The following table holds calculated substitution energy and change in volume per atom for 9 point defects in crystals that contain boron. The calculations used PET-OMAD-S and were run in UPET 0.3.1.

```json
[
  {"crystal": "LaB6", "crystal structure": "Pm-3m", "defect": "Zr-doped, cell of 28 atoms", "substitution energy (eV)": 1.3, "change in volume (%)": -2.389},
  {"crystal": "YB2C2", "crystal structure": "P4/mbm", "defect": "Ta-doped, cell of 40 atoms", "substitution energy (eV)": 3.7, "change in volume (%)": -2.313},
  {"crystal": "AlB4Sb5", "crystal structure": "R3m", "defect": "S-doped, cell of 30 atoms", "substitution energy (eV)": 0.7, "change in volume (%)": -1.358},
  {"crystal": "Nb3B2", "crystal structure": "P4/mbm", "defect": "W-doped, cell of 30 atoms", "substitution energy (eV)": 0.5, "change in volume (%)": -0.576},
  {"crystal": "BP", "crystal structure": "Imm2", "defect": "Ge-doped, −1.2% biaxial strain in the (110) plane, cell of 32 atoms", "substitution energy (eV)": 1.8, "change in volume (%)": 0.423},
  {"crystal": "Ni2B", "crystal structure": "I4/mcm", "defect": "P-doped, cell of 24 atoms", "substitution energy (eV)": -0.1, "change in volume (%)": 3.289},
  {"crystal": "RuB2", "crystal structure": "Pmmn", "defect": "P-doped, cell of 24 atoms", "substitution energy (eV)": 1.1, "change in volume (%)": 3.584},
  {"crystal": "Al4B3As6N", "crystal structure": "Cm", "defect": "In-doped, cell of 42 atoms", "substitution energy (eV)": -0.6, "change in volume (%)": 3.615},
  {"crystal": "AlBAs2", "crystal structure": "R3m", "defect": "Ge-doped, cell of 28 atoms", "substitution energy (eV)": -0.6, "change in volume (%)": 3.755}
]
```

- With 3.755 %, Ge-doped AlBAs2 has the largest change in volume per atom of all, while the change in volume per atom of Zr-doped LaB6, -2.389 %, is the smallest in the table.
- On the whole, a higher substitution energy goes with a smaller change in volume per atom.
- The tendency does not hold for Ge-doped BP and S-doped AlB4Sb5. Although Ge-doped BP has a higher substitution energy (1.8 eV, compared with 0.7 eV), its change in volume per atom is larger: 0.423 % against -1.358 %.
- The tendency also fails for P-doped RuB2 and W-doped Nb3B2. Of the two, P-doped RuB2 has the higher substitution energy, at 1.1 eV against 0.5 eV, while its change in volume per atom (3.584 %) is larger than that of W-doped Nb3B2 (-0.576 %).